VASP 6.6.1 was used with PBE+U to calculate the maximum atomic spin moment, formation energy and lattice parameter a of 10 crystals of space group P31c. The table gives the results. Mean atomic mass depends only on the formula. It is not a result of the calculations.

| crystal | max. spin moment of an atom (μB) | formation energy (eV/atom) | mean atomic mass (u) | a (Å) |
|---|---|---|---|---|
| NiBi3O6 | 1.8 | -1.29 | 78 | 7.822 |
| V3MnCu2O8 | 4.6 | -1.98 | 33 | 5.983 |
| RbVCuO4 | 0.6 | -1.92 | 38 | 5.534 |
| FeBi3O6 | 4.1 | -1.46 | 78 | 7.725 |
| KFeGeO4 | 4.2 | -2.01 | 33 | 5.444 |
| VMn3Ag2O8 | 3.9 | -1.64 | 40 | 6.311 |
| CrAgPtF6 | 3.0 | -1.89 | 52 | 5.713 |
| Mn3Cu2BiO8 | 3.9 | -1.58 | 45 | 6.144 |
| V3Zn2O8 | 1.0 | -2.25 | 32 | 5.925 |
| MnBi3O6 | 4.1 | -1.50 | 78 | 7.699 |

In most pairs of crystals, the one with the higher mean atomic mass also has the higher formation energy. Check CrAgPtF6 and VMn3Ag2O8 for yourself. CrAgPtF6 has the higher mean atomic mass (52 u, against 40 u for VMn3Ag2O8), yet its formation energy (-1.89 eV/atom) is lower than that of VMn3Ag2O8 (-1.64 eV/atom). For NiBi3O6, the formation energy is -1.29 eV/atom. No other crystal here reaches that. At the other end stands V3Zn2O8, with -2.25 eV/atom.